Point defects in crystals that contain oxygen compared by maximum shift of a host atom, maximum gap near the Fermi level and defect formation energy

The table lists the maximum shift of a host atom, maximum gap near the Fermi level and defect formation energy of 10 point defects in crystals that contain oxygen, all calculated with PBE in VASP.

```
crystal    crystal structure                                             defect  max. shift of a host atom (Å)  max. gap near the Fermi level (eV)  defect formation energy (eV)
ZrTiPb2O6               P4mm         O vacancy (next to 1 Ti), cell of 29 atoms                            0.8                               1.349                         4.655
GaInO3                   R3c                In-on-Ga antisite, cell of 40 atoms                            0.1                               1.497                         0.856
TaNbO5                    Pm                   H interstitial, cell of 29 atoms                            0.0                               1.594                         2.407
Si3GeO8                   C2  Ge-on-Si antisite (site 1 of 2), cell of 24 atoms                            0.2                               4.280                         3.626
NaLiNb2O6                 R3         Nb vacancy (3-fold site), cell of 39 atoms                            1.4                               2.510                        14.240
Ta2O5                   Pbam          O vacancy (site 2 of 3), cell of 27 atoms                            1.2                               2.214                         5.940
MgZnO2                  P3m1         O vacancy (next to 4 Mg), cell of 31 atoms                            0.0                               0.379                         6.078
ScFeO3                   R3c                       Fe vacancy, cell of 39 atoms                            0.3                               0.534                         2.875
LuYTa2O8                  P2                  Li interstitial, cell of 25 atoms                            0.2                               4.176                         0.821
SnSiO4              I4_1/amd                Si-on-Sn antisite, cell of 36 atoms                            0.4                               1.505                         0.003
```

No crystal in the table exceeds the maximum gap near the Fermi level of the Ge-on-Si antisite in Si3GeO8, and none falls below that of the O vacancy in MgZnO2. Knowing the maximum shift of a host atom of a crystal here says little about its maximum gap near the Fermi level.

All defects are treated as neutral. Their energies refer to exchange of atoms with the pure elements.